Crystals that contain silver: calculated density of states near the Fermi level and Fermi velocity

Below are 11 crystals that contain silver with their density of states near the Fermi level and Fermi velocity, as calculated using VASP with r2SCAN+rVV10. Before these calculations, all structures were relaxed using PBE. The mean atomic mass is not a calculated result. It follows directly from the formula.

```
crystal    structure  DOS within 0.2 eV of the Fermi level (states/eV per atom)  mean Fermi velocity (×10⁵ m/s)  mean atomic mass (u)
Li2AgSn        F-43m                                                       0.26                          10.199                  60.1
AlAg3     Cu3Au type                                                       0.29                          12.461                  87.6
CoAg2Pb      Heusler                                                       0.29                           8.383                 120.5
InAg3     Cu3Au type                                                       0.29                          12.775                 109.6
CdAg2Sn         P3m1                                                       0.33                           9.317                 111.7
CuAgSnBi        P3m1                                                       0.37                           8.721                 124.8
CaAg            Cmcm                                                       0.55                           5.714                  74.0
YAg3           Fm-3m                                                       0.58                           6.328                 103.1
TiAlAgRu       F-43m                                                       0.68                           4.030                  70.9
TaAlAgRu       F-43m                                                       0.90                           2.717                 104.2
NbAlAgRu       F-43m                                                       0.95                           2.575                  82.2
```

Of all entries, NbAlAgRu has the highest density of states near the Fermi level at 0.95 states/eV per atom, while Li2AgSn has the lowest at 0.26 states/eV per atom. By and large, density of states near the Fermi level decreases as Fermi velocity increases across these crystals. Against the tendency, InAg3 shows a higher Fermi velocity than Li2AgSn (12.775 ×10⁵ m/s vs. 10.199 ×10⁵ m/s), while its density of states near the Fermi level is higher (0.29 states/eV per atom vs. 0.26 states/eV per atom). Mean density of states near the Fermi level: 0.84 states/eV per atom for the 3 crystals that contain ruthenium, 0.37 states/eV per atom for all others.